### Density, volume per atom, density of states near the Fermi level and formation energy calculated for crystals that contain mercury

Using SIESTA 5.4.2, the density, volume per atom, density of states near the Fermi level and formation energy were calculated at the PW91 level for 8 crystals that contain mercury, and the values are summarised in the following table.

```
crystal                     density (g/cm³)  volume per atom (Å³)  DOS within 0.2 eV of the Fermi level (states/eV per atom)  formation energy (eV/atom)
CsHgCl3 (cubic perovskite)            4.683                  31.2                                                       0.04                       -1.47
HgSnS2 (P4/mmm)                       7.009                  22.7                                                       0.22                       -0.51
Hg2AsCl (R3m)                         7.251                  29.3                                                       0.13                       -0.33
Hg2AsBr (R3m)                         7.422                  31.1                                                       0.11                       -0.33
Hg2AsI (R3m)                          7.479                  33.5                                                       0.04                       -0.31
CdHg3Te3Se (P4/mmm)                   8.841                  27.6                                                       0.52                       -0.21
CuAgHg (Imma)                        11.892                  17.3                                                       0.31                       -0.03
MgHg2N2 (P-3m1)                      10.388                  14.5                                                       0.35                        0.30
```

At 0.30 eV/atom, the formation energy of MgHg2N2 is the highest in the set. The lowest value, -1.47 eV/atom, belongs to CsHgCl3. The density and the formation energy broadly increase together across the table. This tendency is not without exceptions. CuAgHg has a higher density than MgHg2N2 (11.892 g/cm³ against 10.388 g/cm³), yet its formation energy is lower (-0.03 eV/atom against 0.30 eV/atom).